## Crystals that contain zinc compared by volume per atom, band gap and density

Using r2SCAN in VASP, we obtained the volume per atom, band gap and density of 10 crystals that contain zinc. The table shows them.

| crystal | structure | volume per atom (Å³) | band gap (eV) | density (g/cm³) |
|---|---|---|---|---|
| ZnBeS2 | I-42d | 16.83 | 3.58 | 3.417 |
| MgZn3SeS3 | P3m1 | 21.11 | 2.41 | 3.889 |
| ZnCd2HgS4 | P1 | 24.00 | 1.19 | 5.353 |
| ZnIn4P4S | R3m | 24.68 | 0.99 | 4.580 |
| Zn3Pb3Te5S | P3m1 | 34.88 | 0.96 | 5.903 |
| ZnCu2GeS4 | I-42m | 18.51 | 0.79 | 4.411 |
| Zn2Hg2SeS3 | P3m1 | 23.56 | 0.59 | 6.231 |
| CsZn2 | cubic Laves | 29.93 | 0.00 | 4.876 |
| Mg2ZnCdS4 | P4/mmm | 18.10 | 0.00 | 4.067 |
| Zn2SnTe2Se | P-3m1 | 24.42 | 0.00 | 6.615 |

The largest volume per atom in the table belongs to Zn3Pb3Te5S (34.88 Å³). The smallest volume per atom belongs to ZnBeS2 (16.83 Å³). Volume per atom and density mostly rise together. A larger volume per atom usually comes with a higher density. An exception is ZnIn4P4S. Its volume per atom of 24.68 Å³ is larger than the 23.56 Å³ of Zn2Hg2SeS3. Its density of 4.580 g/cm³ is lower than the 6.231 g/cm³ of Zn2Hg2SeS3. The density follows from two quantities: the mean atomic mass and the volume per atom. Their ratio, in u per Å³, times 1.6605 gives the density in g/cm³. Compare ZnIn4P4S and Zn2SnTe2Se. Their volumes per atom, 24.68 Å³ and 24.42 Å³, are almost equal. Their densities, 4.580 g/cm³ and 6.615 g/cm³, are clearly different.

The results do not establish that all these crystals can be prepared. A number of them are known only in theory.